Results table: mean nearest-neighbour distance and density of crystals of space group P2_1 that contain germanium

Below are 9 crystals of space group P2_1 that contain germanium with their mean nearest-neighbour distance and density, as calculated using MACE 0.3.16 with MACE-MPA-0. No calculation is behind the mean atomic mass. It is fixed by the formula.

| crystal | mean nearest-neighbour distance (Å) | density (g/cm³) | mean atomic mass (u) |
|---|---|---|---|
| CoPdGe2 | 2.4094 | 9.090 | 77.65 |
| NiRuSiGe | 2.3884 | 8.357 | 65.12 |
| CoIrSiGe | 2.3840 | 11.354 | 87.97 |
| Mn2SiGe | 2.3569 | 6.965 | 52.65 |
| FePtSiGe | 2.3544 | 10.434 | 87.91 |
| Co2SiGe | 2.3402 | 7.864 | 54.65 |
| Ge4SnC | 2.1944 | 5.740 | 70.21 |
| SiGeS4 | 2.1657 | 2.528 | 38.16 |
| HfSi2GeO8 | 1.6875 | 3.286 | 36.27 |

Mean nearest-neighbour distance and density tend to rise together here, with some exceptions. Against the tendency, CoPdGe2 shows a larger mean nearest-neighbour distance than CoIrSiGe (2.4094 Å vs. 2.3840 Å), while its density is lower (9.090 g/cm³ vs. 11.354 g/cm³). Likewise, NiRuSiGe shows a larger mean nearest-neighbour distance than FePtSiGe (2.3884 Å vs. 2.3544 Å), while its density is lower (8.357 g/cm³ vs. 10.434 g/cm³). CoIrSiGe and Mn2SiGe have nearly the same mean nearest-neighbour distance (2.3840 Å and 2.3569 Å) but clearly different densities (11.354 g/cm³ and 6.965 g/cm³). The largest mean nearest-neighbour distance in the table belongs to CoPdGe2 (2.4094 Å), the smallest to HfSi2GeO8 (1.6875 Å).